Each row is one of 7 films with (110) faces. The columns hold the work function and density of states near the Fermi level. We calculated them in SIESTA with RPBE. We did not relax the structures with the same method. That step was done with PBE.

| crystal | crystal structure | film | work function (eV) | DOS within 0.2 eV of the Fermi level (states/eV per atom) |
|---|---|---|---|---|
| Ni2RuSi6(110) | Immm | 12.7 Å | 4.80 | 0.3 |
| Cr3Se4(110) | C2/m | 7.0 Å | 4.78 | 0.4 |
| CrAu4(110) | I4/m | 4.6 Å | 4.66 | 0.4 |
| ZrS(110) | P4/nmm | 5.1 Å | 3.04 | 0.6 |
| VCo2Si(110) | Heusler | 8.0 Å | 4.27 | 0.7 |
| NbMo(110) | CsCl type | 9.1 Å | 3.92 | 0.9 |
| Ti2Zn(110) | I4/mmm | 4.3 Å | 3.12 | 1.9 |

The density of states near the Fermi level spans a range from 0.3 states/eV per atom for Ni2RuSi6(110) to 1.9 states/eV per atom for Ti2Zn(110). Crystals with a higher density of states near the Fermi level tend to have a smaller work function. Take NbMo(110) and ZrS(110). The density of states near the Fermi level of NbMo(110) is higher, 0.9 states/eV per atom against 0.6 states/eV per atom. But its work function is larger, 3.92 eV against 3.04 eV.